Calculated values: band gaps of crystals that contain nitrogen

Calculations with HSEsol, performed in VASP, provide the band gaps of the 7 crystals that contain nitrogen shown below. The geometries come from an earlier relaxation with PBEsol. No calculation is involved in the mean atomic mass, which is obtained from the formula of each crystal.

| crystal | structure | band gap (eV) | mean atomic mass (u) |
|---|---|---|---|
| CaLi4N2 | I4_1/amd | 2.3 | 13.69 |
| AlGaB2N4 | P3m1 | 4.8 | 21.79 |
| ScAl4InN6 | Cm | 4.1 | 29.31 |
| YSc3GaN5 | Cm | 1.6 | 36.35 |
| Sc3In2N5 | Immm | 2.2 | 43.45 |
| AlGaSbN | Pmm2 | 0.0 | 58.12 |
| Sn3N4 | P6_3/m | 1.3 | 58.88 |

Of the crystals listed, AlGaB2N4 has the largest band gap, at 4.8 eV, and AlGaSbN has the smallest, at 0.0 eV. There is a general tendency for the band gap to be smaller when the mean atomic mass is higher. Against this tendency, the band gap of AlGaB2N4 is larger than that of CaLi4N2, 4.8 eV as opposed to 2.3 eV, even though AlGaB2N4 has the higher mean atomic mass of the two (21.79 u as opposed to 13.69 u).